Crystals that contain strontium: formation energy and net spin moment per atom

Each of the 8 crystals that contain strontium below appears with its formation energy and net spin moment per atom, computed with PBE+U in VASP.

| crystal | structure | formation energy (eV/atom) | net moment per atom (μB) |
|---|---|---|---|
| Sr3Ca3V5O15 | P1 | -2.882 | 0.27 |
| Sr5V4O15 | P-3m1 | -2.876 | 0.00 |
| Ba3Sr2V4O15 | P-3m1 | -2.870 | 0.00 |
| Sr2Al6NiO12 | R-3 | -2.856 | 0.10 |
| Sr3VMn2O9 | R-3m | -2.586 | 0.47 |
| Sr3InFeO6 | R-3c | -2.578 | 0.00 |
| Sr4Co2O7 | Cmce | -2.451 | 0.31 |
| Sr2FeBiO6 | I4/mmm | -2.232 | 0.00 |

Although the formation energy of Sr3Ca3V5O15 (-2.882 eV/atom) is close to that of Sr5V4O15 (-2.876 eV/atom), their net spin moment per atom differs clearly, at 0.27 μB and 0.00 μB. Sorting the entries by formation energy gives no recognizable pattern in the net spin moment per atom.